### A survey of crystals that contain cadmium by calculated minimum direct gaps

For 14 crystals that contain cadmium, the minimum direct gaps listed here were calculated with r2SCAN, using VASP 6.6.1. The crystal structures had been relaxed with PBEsol before these calculations. As for the mean atomic mass, it follows from the formula and involves no calculation.

| crystal | minimum direct gap (eV) | mean atomic mass (u) |
|---|---|---|
| Ta2CdO6 (P4_2/mnm) | 3.21 | 63.37 |
| Zn2Cd2TeSe3 (Pm) | 1.31 | 90.01 |
| Cd3HgTe4 (Pm) | 0.77 | 131.03 |
| CdPb4Se5 (I-4m2) | 0.89 | 133.61 |
| In2CdO4 (spinel) | 1.62 | 58.01 |
| MgCd4Se5 (I-4m2) | 1.42 | 86.88 |
| Mg3Cd2O5 (Immm) | 2.51 | 37.77 |
| Cd5SeS4 (R3m) | 1.22 | 76.93 |
| Zn3CdHgS5 (R3m) | 1.23 | 66.94 |
| CdSb (Pbca) | 0.62 | 117.09 |
| Zn2CdHgTe4 (Cm) | 0.93 | 119.27 |
| Cd2SeSO6 (Pm) | 3.71 | 43.18 |
| Sc2CdO4 (spinel) | 3.44 | 38.05 |
| ZnCd4Te3Se2 (Imm2) | 1.07 | 105.58 |

Crystals with a higher mean atomic mass mostly have a smaller minimum direct gap. For Zn2Cd2TeSe3, the mean atomic mass of 90.01 u exceeds the 76.93 u of Cd5SeS4, yet its minimum direct gap is larger, 1.31 eV against 1.22 eV, contrary to the trend. CdPb4Se5 and CdSb likewise run against the tendency, since CdPb4Se5 combines a higher mean atomic mass (133.61 u versus 117.09 u for CdSb) with a minimum direct gap of 0.89 eV, which is larger than the 0.62 eV found for CdSb. Between CdSb and Cd2SeSO6 lies the full spread in minimum direct gap, from 0.62 eV to 3.71 eV. Splitting the table, the 5 crystals that contain oxygen average 2.90 eV in minimum direct gap, and the rest 1.05 eV.